# Minimum optical phonon frequency and density of crystals of space group Fm-3m

The table holds 12 crystals of space group Fm-3m. It lists their minimum optical phonon frequency and density. Quantum ESPRESSO was used to compute these with PBEsol. The column for mean atomic mass needs no calculation. It follows directly from the formula.

```
crystal    mean atomic mass (u)  min. optical phonon at Γ (cm⁻¹)  density (g/cm³)
Li3Ge                      23.4                            224.5             2.66
Li3Pt                      54.0                            205.4             6.65
Ba2MgTeO6                  52.3                            122.1             6.47
Ba2ZnMoO6                  53.2                            115.1             6.71
Rb2NaRhF6                  41.1                             63.0             4.47
NaTl2RhF6                  64.9                             34.5             7.09
Cs2TeBr6                   97.0                             26.6             4.51
Tl3SbBr6                  121.4                            -47.4             5.29
Ag2SiF6                    39.8                            -92.4             5.31
Li6Br3N                    29.5                           -162.9             2.80
CaMoPb2O6                  64.6                           -200.5             7.69
Ca2TiSnO6                  34.3                           -226.3             4.68
```

The minimum optical phonon frequency ranges from -226.3 cm⁻¹ to 224.5 cm⁻¹. The low end is Ca2TiSnO6. The high end is Li3Ge. In this table, the minimum optical phonon frequency and the density show no clear relation. The table lists imaginary phonon frequencies as negative numbers. Any imaginary frequency means the structure is unstable as given.